Calculated values of band gaps follow for 14 crystals of space group Fm-3m that contain oxygen. Method: MS2. Program: GPAW 26.7.0. Geometry relaxation was done with a different method, PBEsol, before these calculations. Unlike the other columns, mean atomic mass is not a calculated value. It is set by the formula.

```
crystal	mean atomic mass (u)	band gap (eV)
Sr2ZrHfO6	54.1	3.9
Sr2AlSbO6	42.0	2.7
Ba2HfTiO6	59.7	2.8
Ba2TiSnO6	53.7	3.4
Ba2ZnWO6	62.0	3.1
Ba2ZnTeO6	56.4	1.2
Ba2ZrHfO6	64.0	3.7
Li2TaNbO6	38.4	2.3
Ba2TiPbO6	62.6	2.0
K2TaNbO6	44.8	2.1
KLaTi2O6	37.0	2.2
Sr2TiTaO6	50.0	0.0
Ca2AlSbO6	32.5	3.2
Ba2AlSbO6	51.9	2.0
```

The band gap ranges from 0.0 eV for Sr2TiTaO6 to 3.9 eV for Sr2ZrHfO6. No clear link between the band gap and the mean atomic mass appears in these results. The 3 crystals that contain tantalum have a mean band gap of 1.5 eV. The others average 2.7 eV. Ca2AlSbO6 3.2 eV, Sr2AlSbO6 2.7 eV, Ba2AlSbO6 2.0 eV: one element steps down its group, and the band gap goes down at every step.